For 14 crystals that contain lanthanum, the mean nearest-neighbour distance, degree of spin polarisation near the Fermi level, maximum atomic spin moment and density of states near the Fermi level given below were obtained from PBE calculations carried out in VASP.

```
crystal	structure	mean nearest-neighbour distance (Å)	degree of spin polarisation (%)	max. spin moment of an atom (μB)	DOS within 0.2 eV of the Fermi level (states/eV per atom)
LaFe2SbO6	R3	2.01	99.92	3.54	0.407
La2AlNiO6	R-3	2.03	99.99	0.80	0.294
La2MnAlO6	R-3	2.04	100.00	3.57	0.304
CaLaFe2O6	Fm-3m	2.07	51.11	2.76	0.346
La2MnFeO6	P4/mmm	2.09	42.88	3.24	0.310
LaTiRuSnO6	F-43m	2.13	73.49	0.76	0.322
Sr2LaIrO6	R-3	2.14	91.53	1.15	0.371
LaSmCuO4	I4mm	2.19	87.60	4.92	0.766
LaCoPO	P4/nmm	2.30	18.18	0.55	0.307
LaFeSi	I4_1md	2.63	42.57	1.77	1.232
LaEuAl8	Cmmm	2.75	13.01	6.54	0.534
LaFeTe3	cubic perovskite	2.82	64.84	2.42	1.421
La2FeMoSn2	P-4m2	2.90	34.24	2.23	1.349
La2CuRuSb4	P-4m2	2.95	1.37	0.22	0.735
```

A larger mean nearest-neighbour distance is, for most entries, accompanied by a higher density of states near the Fermi level. The trend does not hold for LaCoPO and LaFe2SbO6. Although the mean nearest-neighbour distance of LaCoPO, 2.30 Å, is larger than that of LaFe2SbO6, 2.01 Å, the density of states near the Fermi level of LaCoPO (0.307 states/eV per atom) is lower than that of LaFe2SbO6 (0.407 states/eV per atom). No crystal in the table exceeds the density of states near the Fermi level of LaFeTe3 (1.421 states/eV per atom), and none falls below that of La2AlNiO6 (0.294 states/eV per atom).